## Calculated pair interaction energy and density of states near the Fermi level of point defects in crystals that contain aluminium

I ran PBEsol calculations in the unnamed code for 12 point defects in crystals that contain aluminium, and the table gives the resulting pair interaction energy and density of states near the Fermi level.

| crystal | crystal structure | defect | pair interaction energy, negative for attraction (eV) | DOS within 0.4 eV of the Fermi level (states/eV per atom) |
|---|---|---|---|---|
| AlNi | CsCl type | far pair of Si dopants, cell of 32 atoms | 0.375 | 0.3 |
| Mn3Al10 | P6_3/mmc | middle pair of Ga dopants, cell of 26 atoms | 0.003 | 0.5 |
| Ca2Al7Cu | Cmm2 | middle pair of Sn dopants, cell of 30 atoms | 0.013 | 0.3 |
| AlRh | CsCl type | close pair of Co dopants, cell of 32 atoms | −0.046 | 0.4 |
| AlB5Sb6 | P3m1 | far pair of Ge dopants, cell of 48 atoms | −0.225 | 0.2 |
| Al3Ni2 | P-3m1 | far pair of Cu dopants, cell of 45 atoms | −0.004 | 0.3 |
| TiAl2 | I4_1/amd | middle pair of Ge dopants, cell of 24 atoms | 0.077 | 0.5 |
| TiAl | P4/mmm | close pair of Ge dopants, cell of 32 atoms | 0.053 | 0.8 |
| NbAl6W | I4/mmm | close pair of Zn dopants, cell of 32 atoms | 0.152 | 0.3 |
| TaAlCo2 | Heusler | middle pair of Ir dopants, cell of 32 atoms | −0.021 | 0.6 |
| AlPd | CsCl type | close pair of Ga dopants, cell of 32 atoms | −0.003 | 0.3 |
| ThAl2 | cubic Laves | far pair of Zn dopants, cell of 24 atoms | −0.012 | 0.9 |

In this set of crystals, the pair interaction energy and the density of states near the Fermi level do not appear to be related in any clear way. Of the crystals listed, AlNi (far pair of Si dopants) has the highest pair interaction energy, at 0.375 eV, while AlB5Sb6 (far pair of Ge dopants) has the lowest, at −0.225 eV.